# Computed formation energy and band gap across crystals that contain sulfur

The table below lists the formation energy and band gap of 11 crystals that contain sulfur, calculated with vdW-DF-cx in SIESTA. Whether every crystal listed here can actually be made is not something these calculations establish. Some of them exist only on paper.

| crystal | formation energy (eV/atom) | band gap (eV) |
|---|---|---|
| LiTlSO (P4/nmm) | −0.7320 | 0.00 |
| CdSnS2 (P4mm) | −0.4134 | 0.00 |
| Mo3SnSe4S4 (Pmm2) | −0.5871 | 0.00 |
| Si2Ge2Se7S (Cm) | −0.3452 | 0.00 |
| NaTaS3 (R3c) | −1.2046 | 0.90 |
| In4TeSeS2 (Cm) | −0.5062 | 0.46 |
| MnNiP2S6 (C2) | −0.4297 | 0.23 |
| Li2ZnSnS4 (I-4) | −1.0759 | 2.06 |
| K2Li2SeS (Imma) | −1.4160 | 3.00 |
| ReW3S8 (P-6m2) | −0.8793 | 0.00 |
| Na5InS4 (P2_1/m) | −1.2199 | 1.99 |

By and large, band gap decreases as formation energy increases across these crystals. One exception: In4TeSeS2 has the higher formation energy (−0.5062 eV/atom against −0.8793 eV/atom for ReW3S8), yet its band gap (0.46 eV) is larger than that of ReW3S8 (0.00 eV). Another departure from the trend involves MnNiP2S6 and LiTlSO. Although the formation energy of MnNiP2S6 is higher (−0.4297 eV/atom versus −0.7320 eV/atom), its band gap of 0.23 eV is larger than the value of 0.00 eV for LiTlSO.